# Table of band gaps for crystals of the NiAs type

The band gaps in this table were calculated for 8 crystals of the NiAs type with G0W0@PBE. The calculations were run in VASP 6.6.1. Before these calculations, the structures were relaxed with PBEsol. The mean atomic mass is included for comparison. It follows from the formula and was not calculated.

```
crystal  mean atomic mass (u)  band gap (eV)
AlN                     20.49           6.35
SrO                     51.81           4.53
BaS                     84.70           3.70
BaO                     76.66           3.59
MgSe                    51.64           3.59
BeS                     20.54           2.21
MgTe                    75.95           1.58
CdS                     72.23           1.44
```

In this table, the mean atomic mass and the band gap show no clear relation to each other. The 3 crystals that contain sulfur have a mean band gap of 2.45 eV, and the others one of 3.93 eV.